The density and volume per atom of 17 crystals that contain indium were calculated with AM05 in VASP 6.6.1, and the results are collected in the following table. The mean atomic mass is fixed by the formula, so it is not among the calculated results.

```
crystal      structure  density (g/cm³)  volume per atom (Å³)  mean atomic mass (u)
GaIn3N4          P-43m            6.782                  14.4                    59
Zn2InCuS4        I-42m            4.507                  20.1                    55
Al2Ga2InP5        Imm2            3.612                  21.3                    46
InPS4              I-4            3.022                  25.1                    46
In2CO             P3m1            6.513                  16.4                    64
In4Cu7Pd         P-3m1            9.491                  14.7                    84
GaInP2           P-4m2            4.505                  22.7                    62
Ga2In4As3P3       P3m1            5.058                  25.1                    76
InAu         NiAs type           11.814                  21.9                   156
InAu2           I4/mmm           15.066                  18.7                   170
Y3InN4            R-3m            6.564                  13.8                    55
In3AsP2           P3m1            5.037                  26.4                    80
MnInNiSn         F-43m            8.350                  17.3                    87
Al3InSb2AsP         Cm            4.250                  26.6                    68
In2PN             P3m1            5.643                  20.2                    69
InSe         rock salt            6.497                  24.8                    97
Ga4In           P4/nbm            6.461                  20.2                    79
```

There is a general tendency for the mean atomic mass to be higher in crystals whose density is higher, even if not every pair follows it. One exception is GaIn3N4 compared with In3AsP2. Its density of 6.782 g/cm³ exceeds the 5.037 g/cm³ of In3AsP2, while its mean atomic mass of 59 u is lower than the 80 u of In3AsP2. One might expect In3AsP2, with its heavier atoms, to be the denser crystal. Its atoms, however, occupy more space, with a volume per atom of 26.4 Å³ compared with 14.4 Å³ for GaIn3N4. Density is the mean atomic mass divided by the volume per atom, and here the larger volume wins, so In3AsP2 is the less dense. The density is highest for InAu2, at 15.066 g/cm³, and lowest for InPS4, at 3.022 g/cm³. The 7 crystals that contain phosphorus have a mean density of 4.447 g/cm³, while the others average 8.204 g/cm³.